This table reports calculated Young's modulus and elastic constant C44 for 16 crystals of space group R-3m. The calculations were made with PET-MAD-S 1.6 in UPET 0.3.1.

| crystal | Young's modulus (GPa) | C44 (GPa) |
|---|---|---|
| KYS2 | 76.79 | 29.39 |
| Y5Al2N7 | 244.53 | 121.54 |
| ZrNb3N4 | 232.49 | 159.35 |
| Ta4Nb3C7 | 332.63 | 191.27 |
| AlPd3Pb2 | 62.46 | 12.34 |
| MgSiAs2 | 116.90 | 49.22 |
| K4AsF | 17.94 | 14.97 |
| K4HgAs2 | 17.65 | 3.74 |
| GaAgO2 | 127.04 | 13.75 |
| Cd2SeS | 85.48 | 34.04 |
| Ca4Li2CdAg | 41.36 | 15.20 |
| HfTiH4 | 76.25 | 24.23 |
| LuAgS2 | 44.58 | 4.52 |
| Ba5Al9 | 67.02 | 30.30 |
| Sc3In2N5 | 305.17 | 99.84 |
| Na3LiI4 | 28.45 | 13.05 |

Crystals with a higher Young's modulus mostly have a higher elastic constant C44 as well. Compared with Ba5Al9, GaAgO2 has a higher Young's modulus, 127.04 GPa against 67.02 GPa. Its elastic constant C44, however, is lower: 13.75 GPa for GaAgO2 and 30.30 GPa for Ba5Al9.

Taking the 3 crystals that contain nitrogen as a group, I obtain a mean Young's modulus of 260.73 GPa, against 84.20 GPa for all other entries. The Young's modulus ranges from 17.65 GPa for K4HgAs2 to 332.63 GPa for Ta4Nb3C7.